## Progress table: band gap and formation energy of crystals of three elements

Below are the band gap and formation energy for 17 crystals of three elements. I obtained every value from PBE+D3(BJ) calculations run in CP2K.

```
crystal             band gap (eV)  formation energy (eV/atom)
LiGaO2 (P4/mmm)             0.809                       −1.90
Ca4PI5 (I4/mmm)             2.246                       −1.74
BaLi2S2 (P-3m1)             2.806                       −1.74
LiHO (R3m)                  4.942                       −1.56
Mg2Sn3O5 (I-4m2)            0.000                       −1.49
ZnSn3O4 (I4mm)              1.266                       −1.18
Ag2SO4 (Fddd)               1.223                       −0.88
BiSCl (Pnma)                1.700                       −0.75
AlInSe3 (P6_3/mmc)          0.000                       −0.55
Zn5CdS6 (Amm2)              1.339                       −0.53
Sn3Se4S2 (P-1)              0.403                       −0.39
GaIn2P3 (P3m1)              0.502                       −0.27
LiInAg2 (Heusler)           0.000                       −0.24
Cd2Sb2Te5 (P-3m1)           0.000                       −0.21
In2TeS2 (I4/mmm)            0.000                       −0.19
GaInSb2 (I-42d)             0.000                       −0.09
AlGa2Bi3 (P6_3mc)           0.000                        0.11
```

Of the crystals in the table, AlGa2Bi3 has the highest formation energy (0.11 eV/atom) and LiGaO2 the lowest formation energy (−1.90 eV/atom). On the whole, a smaller band gap is mostly found in the crystals whose formation energy is higher.

I note an exception in Zn5CdS6 compared with Mg2Sn3O5: its formation energy is higher (−0.53 eV/atom versus −1.49 eV/atom), while its band gap is larger (1.339 eV versus 0.000 eV). I split the table: the mean formation energy is −1.40 eV/atom for the 5 crystals that contain oxygen and −0.55 eV/atom for the remaining ones.